**Crystals of the NiAs type: density of states near the Fermi level, Fermi velocity and lattice parameter c**

Listed below are 10 crystals of the NiAs type with their density of states near the Fermi level, Fermi velocity and lattice parameter c. The values were calculated in VASP 6.6.1 at the rSCAN level.

| crystal | DOS within 0.2 eV of the Fermi level (states/eV per atom) | mean Fermi velocity (×10⁵ m/s) | c (Å) |
|---|---|---|---|
| WN | 0.39 | 8.2 | 5.778 |
| ZrC | 0.25 | 4.4 | 5.825 |
| NiSe | 0.63 | 4.1 | 5.243 |
| NiSb | 0.45 | 6.7 | 5.129 |
| NiTe | 0.61 | 4.9 | 5.291 |
| ZrN | 0.32 | 4.9 | 5.649 |
| PdTe | 0.52 | 5.8 | 5.729 |
| SiGe | 0.34 | 11.6 | 5.800 |
| GaAs | 0.40 | 7.7 | 6.274 |
| CrN | 0.69 | 3.8 | 5.103 |

In most cases, a higher density of states near the Fermi level went with a smaller lattice parameter c. One counterexample was GaAs, whose density of states near the Fermi level of 0.40 states/eV per atom was higher than that of ZrN, at 0.32 states/eV per atom. Its lattice parameter c, 6.274 Å, was nevertheless larger than the 5.649 Å found for ZrN. No crystal in the table had a lattice parameter c above that of GaAs, which was 6.274 Å, or below that of CrN, which was 5.103 Å.